Scope: 15 crystals of space group I-4m2. Quantities: shear modulus, minimum optical phonon frequency, maximum zone-centre phonon frequency without LO shift and lattice parameter a. All were calculated with GFN1-xTB in tblite 0.8.0.

```
crystal     shear modulus (GPa)  min. optical phonon at Γ (cm⁻¹)  max. phonon at Γ, no LO shift (cm⁻¹)  a (Å)
Si4GeC5                     132                            162.3                                753.55  3.189
TiSi4C5                      93                            137.0                                769.61  3.169
B5SbAs2P2                   118                             97.2                                754.58  3.341
Al2GaAsP2                    35                             77.6                                399.74  3.958
Si4Ge2PbC3                   65                             73.8                                560.51  3.583
AlGa2AsP2                    35                             72.1                                370.31  4.002
Al3As2P                      31                             62.3                                400.66  3.936
AlGa2As2P                    32                             60.9                                352.24  4.009
Ga5As4P                      30                             51.5                                313.23  4.065
Al2In3P5                     28                             48.5                                376.00  4.136
Ge4C                         44                             45.0                                462.20  3.799
Ga2InAs2P                    27                             39.2                                320.21  4.080
Si2Sn                        29                             37.4                                441.56  4.129
Ga2InAs3                     23                             34.9                                236.28  4.113
AlGa4SbAs4                   26                             30.9                                325.72  4.120
```

The shear modulus ranges from 23 GPa for Ga2InAs3 to 132 GPa for Si4GeC5. The trend is negative. Crystals whose shear modulus is higher usually show a smaller lattice parameter a.

Al2In3P5 and Ga2InAs3 do not fit. With 28 GPa against 23 GPa, Al2In3P5 has the higher shear modulus. Its lattice parameter a, 4.136 Å, is nonetheless larger than that of Ga2InAs3, 4.113 Å. Mean shear modulus: 84 GPa for the 4 crystals that contain carbon, 38 GPa for the rest. These calculations do not show whether all of these crystals can be made. Some exist only on paper.